## Calculated effective electron mass and minimum direct gap for crystals that contain phosphorus

For 7 crystals that contain phosphorus I give here the effective electron mass and minimum direct gap. The values come from my own calculations with PBE+D3, run in CP2K. Before these calculations I relaxed the crystal structures with a different method, PBE+D3(BJ). The column of mean atomic mass needs no calculation, since the formula fixes it.

| crystal | structure | electron mass (mₑ) | mean atomic mass (u) | minimum direct gap (eV) |
|---|---|---|---|---|
| Rb5PCl2 | P4/mmm | 0.2 | 66.2 | 0.539 |
| Rb5PBr2 | P4/mmm | 0.2 | 77.3 | 0.642 |
| AlB5PN5 | Amm2 | 0.5 | 15.2 | 1.299 |
| GaB5PN5 | Amm2 | 0.5 | 18.7 | 1.299 |
| As4P3Cl3 | Pc | 0.5 | 49.9 | 0.713 |
| Al2AsPO8 | P222 | 0.7 | 24.0 | 3.484 |
| GaB5P2N4 | Cm | 0.8 | 20.1 | 1.547 |

I find the largest minimum direct gap for Al2AsPO8 and the smallest for Rb5PCl2, at 3.484 eV and 0.539 eV respectively. I see a general tendency for the effective electron mass to be larger in crystals whose minimum direct gap is larger. Compare Al2AsPO8 and GaB5P2N4. Although the minimum direct gap of Al2AsPO8 (3.484 eV) is larger than that of GaB5P2N4 (1.547 eV), the effective electron mass of Al2AsPO8 (0.7 mₑ) is smaller than that of GaB5P2N4 (0.8 mₑ).